**Maximum shift of a host atom and defect formation energy of point defects in crystals that contain tin**

The table below has 15 point defects in crystals that contain tin in it. The columns are maximum shift of a host atom and defect formation energy. None of it is measured. It all comes from PBE runs in VASP.

```
crystal     crystal structure                                                defect  max. shift of a host atom (Å)  defect formation energy (eV)
Si3Ge4Sn                  R3m                   Si-on-Sn antisite, cell of 32 atoms                           0.19                         −0.30
Cd2GeSnO6                  R3                     Cu interstitial, cell of 41 atoms                           0.26                          2.18
Si4GeSn                  Imm2  Si vacancy (next to 2 Ge and 2 Si), cell of 29 atoms                           0.27                          2.87
SiGeSn                   P3m1  Ge vacancy (next to 1 Ge and 3 Sn), cell of 35 atoms                           0.46                          1.08
SiGeSn2O8                C2/m                   Si-on-Sn antisite, cell of 36 atoms                           0.24                         −2.42
Si3SnC4                   R3m                      C interstitial, cell of 33 atoms                           0.49                          5.30
MgCdSn2O6                  R3                      O interstitial, cell of 41 atoms                           0.78                          1.76
SnBiSbTe4                   –            Te-on-Bi antisite, sheet, cell of 28 atoms                           0.28                          1.29
Cu2ZnSnSe4                I-4            Cu vacancy (site 2 of 2), cell of 31 atoms                           0.08                          0.51
TiSnPb2O6                Amm2                   Sn-on-Pb antisite, cell of 30 atoms                           0.18                          0.13
GeSn3O8                  Immm             O vacancy (site 1 of 3), cell of 23 atoms                           0.58                          3.73
Nb3Sn                   Pm-3n                      N interstitial, cell of 33 atoms                           0.11                         −0.93
Mg4SnPbO8               F-43m                          Mg vacancy, cell of 27 atoms                           0.24                          8.95
Si4SnC5                  P3m1             C vacancy (site 3 of 5), cell of 29 atoms                           0.16                          0.09
SnPbTeSe2                   –            Se-on-Te antisite, sheet, cell of 35 atoms                           0.07                         −0.44
```

Now compare the defect formation energy with the maximum shift of a host atom. A higher defect formation energy mostly comes with a larger maximum shift of a host atom. The trend isn't perfect. Compare the Cu vacancy in Cu2ZnSnSe4 with the Si-on-Sn antisite in SiGeSn2O8. Defect formation energy: 0.51 eV and −2.42 eV. Maximum shift of a host atom: 0.08 Å and 0.24 Å. So the Cu vacancy in Cu2ZnSnSe4 has the higher defect formation energy, but its maximum shift of a host atom is smaller. Which crystal has the highest defect formation energy? That's the Mg vacancy in Mg4SnPbO8, at 8.95 eV. The lowest belongs to the Si-on-Sn antisite in SiGeSn2O8, at −2.42 eV. The defects are neutral. Their energies are for atoms exchanged with the pure elements.